The table lists density of states near the Fermi level and density for 15 crystals of space group Amm2, calculated with r2SCAN in VASP. The atomic mass column is taken from the formula and was not calculated.

```
crystal      DOS within 0.2 eV of the Fermi level (states/eV per atom)  density (g/cm³)  mean atomic mass (u)
Y3Mg3Ag2Au                                                       0.878              6.0                  83.6
Co5RuW2                                                          0.847             13.5                  95.4
Hf2Ru3MoSi3                                                      0.554             10.4                  93.4
Mo6BC3                                                           0.541              9.3                  62.3
Co5IrWMo                                                         0.526             13.2                  95.8
La2Hg3Pt3                                                        0.481             13.2                 183.1
TiAl3CuPt                                                        0.426              7.4                  64.6
Zr2TiTaN2                                                        0.418              8.4                  73.2
Ni2PtSi3Ge3                                                      0.379              7.6                  68.3
TiAl6Ru3                                                         0.342              6.1                  51.3
Pd2Pt4Ge3                                                        0.220             14.5                 134.6
PdPt5SiGe2                                                       0.213             15.4                 139.5
LiAg3Pd2H4                                                       0.111              8.1                  54.7
TaNb4N5                                                          0.075              9.5                  62.3
GeSn4C3                                                          0.066              6.4                  72.9
```

Where the mean atomic mass is higher, the density is higher in most cases. Not every pair follows this. For Y3Mg3Ag2Au the mean atomic mass is 83.6 u, for Mo6BC3 it is 62.3 u, yet the density of Y3Mg3Ag2Au, at 6.0 g/cm³, is lower than the 9.3 g/cm³ of Mo6BC3. Although the atoms of Y3Mg3Ag2Au are heavier than those of Mo6BC3, each takes up 23.0 Å³ against 11.1 Å³. Since density is mean atomic mass divided by volume per atom, that is the full reason Y3Mg3Ag2Au is less dense. A further exception: GeSn4C3 has the higher mean atomic mass (72.9 u against 62.3 u), yet its density is lower than that of TaNb4N5 (6.4 g/cm³ against 9.5 g/cm³). Volume per atom: 19.0 Å³ for GeSn4C3, 10.9 Å³ for TaNb4N5. This alone explains why GeSn4C3 is the less dense crystal even with heavier atoms, since density is mean atomic mass over volume per atom.